The table lists the band gap and ionisation energy of 8 films that contain tellurium, as calculated with PBE+D3 in GPAW. The crystal structures had previously been relaxed with PBE.

| crystal | crystal structure | film | band gap (eV) | ionisation energy (eV) |
|---|---|---|---|---|
| CdHgTeSe(11-20) | R3m | 9.1 Å | 1.0 | 5.26 |
| Ga2Te3(010) | Cc | 12.9 Å | 0.6 | 4.65 |
| CsKTe3(110) | Cmc2_1 | 6.9 Å | 1.1 | 4.29 |
| Zn2TeSe(11-20) | P3m1 | 8.4 Å | 1.9 | 5.55 |
| ZnCdTe2(11-20) | P3m1 | 9.0 Å | 1.8 | 5.39 |
| CdTe(10-10) | wurtzite | 16.2 Å | 1.1 | 5.29 |
| MgZnCdTe3(11-20) | P3m1 | 9.1 Å | 1.8 | 5.46 |
| Cd2TeSe(11-20) | P3m1 | 9.1 Å | 1.5 | 5.60 |

Values of band gap extend from 0.6 eV, calculated for Ga2Te3(010), up to 1.9 eV, calculated for Zn2TeSe(11-20). As a rule, crystals whose ionisation energy is higher also have a larger band gap. The tendency is not followed by CdHgTeSe(11-20) and CsKTe3(110). Although the ionisation energy of CdHgTeSe(11-20) is higher (5.26 eV against 4.29 eV), its band gap is smaller than that of CsKTe3(110) (1.0 eV against 1.1 eV). A mean band gap of 1.8 eV is found for the 3 crystals that contain zinc. The others average 1.1 eV.